For 9 crystals of three elements, I give the formation energy and mean nearest-neighbour distance below. These are calculated values, obtained with PBE as implemented in SIESTA. The mean atomic mass needs no calculation. It is fixed by the formula.

| crystal | structure | formation energy (eV/atom) | mean atomic mass (u) | mean nearest-neighbour distance (Å) |
|---|---|---|---|---|
| SrNi2As2 | I4/mmm | -0.66 | 70.97 | 2.58 |
| GaInSe3 | C2/m | -0.45 | 84.29 | 2.62 |
| Nb4AsP3 | Fdd2 | -0.93 | 67.43 | 2.55 |
| Zr7HfC8 | C2/m | -0.97 | 57.07 | 2.35 |
| LaYF6 | P2/m | -4.21 | 42.73 | 2.32 |
| HfWO5 | Pm | -2.72 | 63.19 | 1.90 |
| Li2BrF | Pmmn | -2.19 | 28.20 | 2.25 |
| ZnCoO2 | Cm | -1.05 | 39.08 | 1.97 |
| CsPbBr3 | Amm2 | -1.57 | 115.96 | 3.17 |

The mean nearest-neighbour distance is largest for CsPbBr3 and smallest for HfWO5, at 3.17 Å and 1.90 Å respectively. On the whole, the mean nearest-neighbour distance follows the mean atomic mass: a higher mean atomic mass mostly comes with a larger mean nearest-neighbour distance. Compare HfWO5 with LaYF6: HfWO5 has the higher mean atomic mass (63.19 u versus 42.73 u), but a mean nearest-neighbour distance (1.90 Å) that is smaller than that of LaYF6 (2.32 Å).